We calculated the densities of states near the Fermi level for 12 crystals that contain oxygen and collected the results in the table below. The method was r2SCAN, and the program was VASP. As a first step, done beforehand, the crystal structures had been relaxed with PBE. The mean atomic mass depended only on the formula, so it was not part of the calculated results.

<table>
<tr><th>crystal</th><th>structure</th><th>DOS within 0.2 eV of the Fermi level (states/eV per atom)</th><th>mean atomic mass (u)</th></tr>
<tr><td>Sr2ScVO6</td><td>P4/mmm</td><td>0.11</td><td>37</td></tr>
<tr><td>Zn3CuO4</td><td>Pm</td><td>0.54</td><td>40</td></tr>
<tr><td>ZnCuSn2O6</td><td>R3</td><td>0.46</td><td>46</td></tr>
<tr><td>LuFeCoO4</td><td>R3m</td><td>0.32</td><td>51</td></tr>
<tr><td>Ba2ZrVO6</td><td>P4/mmm</td><td>0.21</td><td>51</td></tr>
<tr><td>BaZrNbSnO6</td><td>P4mm</td><td>0.30</td><td>54</td></tr>
<tr><td>Sr2NbBiO6</td><td>P4/mmm</td><td>0.12</td><td>57</td></tr>
<tr><td>Ba2TaFeO6</td><td>P4/mmm</td><td>0.14</td><td>61</td></tr>
<tr><td>WSnO4</td><td>P4/mmm</td><td>0.66</td><td>61</td></tr>
<tr><td>TiMnPb2O6</td><td>P4/mmm</td><td>0.14</td><td>61</td></tr>
<tr><td>BaRu2PbO6</td><td>Imm2</td><td>0.28</td><td>64</td></tr>
<tr><td>BiSbO4</td><td>P-4m2</td><td>0.20</td><td>66</td></tr>
</table>

In this set of crystals, the mean atomic mass told us little about the density of states near the Fermi level. We saw no clear pattern between them. Among the crystals, 3 contain tin. Their mean density of states near the Fermi level was 0.47 states/eV per atom, while the others had a mean density of states near the Fermi level of 0.23 states/eV per atom.